**Calculated surface energy and minimum direct gap for films with (001) faces that contain oxygen**

Below you will find 11 films with (001) faces that contain oxygen with their surface energy and minimum direct gap, all of them computed with PBE in Quantum ESPRESSO.

```
crystal      crystal structure    film  surface energy (J/m²)  minimum direct gap (eV)
Li2HIO(001)               Pnma   9.9 Å                  0.193                      3.7
SrMoO4(001)             I4_1/a   6.1 Å                  0.360                      3.8
SrCO3(001)                Pnma   8.5 Å                  0.551                      3.5
NbAlO4(001)               C2/m  12.4 Å                  0.689                      3.3
NaLuO2(001)           I4_1/amd   7.5 Å                  0.832                      2.9
MgGeO3(001)               C2/m  11.9 Å                  0.848                      2.7
LuNbO4(001)               P2/c  10.5 Å                  0.892                      3.3
HfTiO4(001)               P2/c   5.1 Å                  1.037                      2.9
HfSiO4(001)             P2_1/c   7.5 Å                  1.050                      3.2
ScGaO3(001)               C2/m   5.9 Å                  1.134                      2.7
GeO2(001)             P4_32_12   9.1 Å                  1.371                      1.9
```

Of all the crystals here, SrMoO4(001) has the largest minimum direct gap (3.8 eV), while GeO2(001) has the smallest (1.9 eV). On the whole, the minimum direct gap tends to be smaller where the surface energy is higher. This does not hold for HfSiO4(001) and MgGeO3(001). Although HfSiO4(001) has a higher surface energy, 1.050 J/m² against 0.848 J/m², its minimum direct gap of 3.2 eV is larger than the 2.7 eV of MgGeO3(001).